Crystals that contain lithium: Debye temperature, elastic constant C12 and Poisson's ratio

Below are 18 crystals that contain lithium. For each, the table gives Debye temperature, elastic constant C12 and Poisson's ratio as calculated with PET-OMat-S in UPET.

```json
[
  {"crystal": "Li2S", "structure": "antifluorite", "elastic Debye temperature (K)": 586.97, "C12 (GPa)": 18.7, "Poisson's ratio": 0.18},
  {"crystal": "BaCaLi2Sb2", "structure": "P-3m1", "elastic Debye temperature (K)": 265.17, "C12 (GPa)": 14.4, "Poisson's ratio": 0.19},
  {"crystal": "Li2TaAsO6", "structure": "R3", "elastic Debye temperature (K)": 670.59, "C12 (GPa)": 45.1, "Poisson's ratio": 0.19},
  {"crystal": "LiBeP", "structure": "P4/nmm", "elastic Debye temperature (K)": 667.35, "C12 (GPa)": 2.9, "Poisson's ratio": 0.19},
  {"crystal": "Li2WSnO6", "structure": "R3", "elastic Debye temperature (K)": 556.71, "C12 (GPa)": 52.5, "Poisson's ratio": 0.22},
  {"crystal": "Li2CoCuO4", "structure": "I-4m2", "elastic Debye temperature (K)": 630.06, "C12 (GPa)": 86.5, "Poisson's ratio": 0.23},
  {"crystal": "Li2HfMoO6", "structure": "R3", "elastic Debye temperature (K)": 523.99, "C12 (GPa)": 45.6, "Poisson's ratio": 0.24},
  {"crystal": "Li3VO4", "structure": "I-42m", "elastic Debye temperature (K)": 577.48, "C12 (GPa)": 43.7, "Poisson's ratio": 0.25},
  {"crystal": "Li3In", "structure": "Fm-3m", "elastic Debye temperature (K)": 270.03, "C12 (GPa)": 20.0, "Poisson's ratio": 0.26},
  {"crystal": "Li3NbO4", "structure": "I-42m", "elastic Debye temperature (K)": 477.66, "C12 (GPa)": 44.9, "Poisson's ratio": 0.26},
  {"crystal": "LiRuP", "structure": "P-62m", "elastic Debye temperature (K)": 483.69, "C12 (GPa)": 105.0, "Poisson's ratio": 0.28},
  {"crystal": "LiInCdNi", "structure": "F-43m", "elastic Debye temperature (K)": 289.53, "C12 (GPa)": 60.1, "Poisson's ratio": 0.28},
  {"crystal": "Li2CdGeTe4", "structure": "I-42m", "elastic Debye temperature (K)": 167.84, "C12 (GPa)": 25.1, "Poisson's ratio": 0.30},
  {"crystal": "Li6CoSb2", "structure": "P-62m", "elastic Debye temperature (K)": 255.30, "C12 (GPa)": 20.8, "Poisson's ratio": 0.31},
  {"crystal": "LiAl2AgTe4", "structure": "I-4", "elastic Debye temperature (K)": 190.45, "C12 (GPa)": 27.0, "Poisson's ratio": 0.31},
  {"crystal": "LiCdAgSiSe4", "structure": "I-4", "elastic Debye temperature (K)": 212.55, "C12 (GPa)": 35.7, "Poisson's ratio": 0.32},
  {"crystal": "LiIn2Pd", "structure": "Heusler", "elastic Debye temperature (K)": 226.63, "C12 (GPa)": 60.4, "Poisson's ratio": 0.33},
  {"crystal": "LiCu4S4", "structure": "P-3m1", "elastic Debye temperature (K)": 251.35, "C12 (GPa)": 70.2, "Poisson's ratio": 0.36}
]
```

Poisson's ratio ranges from 0.18 for Li2S to 0.36 for LiCu4S4. A higher Debye temperature mostly goes with a lower Poisson's ratio in this table. An example that breaks the trend is Li3VO4, whose Debye temperature of 577.48 K is higher than the 265.17 K of BaCaLi2Sb2, but whose Poisson's ratio of 0.25 is higher than the 0.19 of BaCaLi2Sb2. A further case runs against the trend. LiCu4S4 has a higher Debye temperature than Li2CdGeTe4 (251.35 K and 167.84 K). Even so, the Poisson's ratio of LiCu4S4 is higher than that of Li2CdGeTe4 (0.36 and 0.30).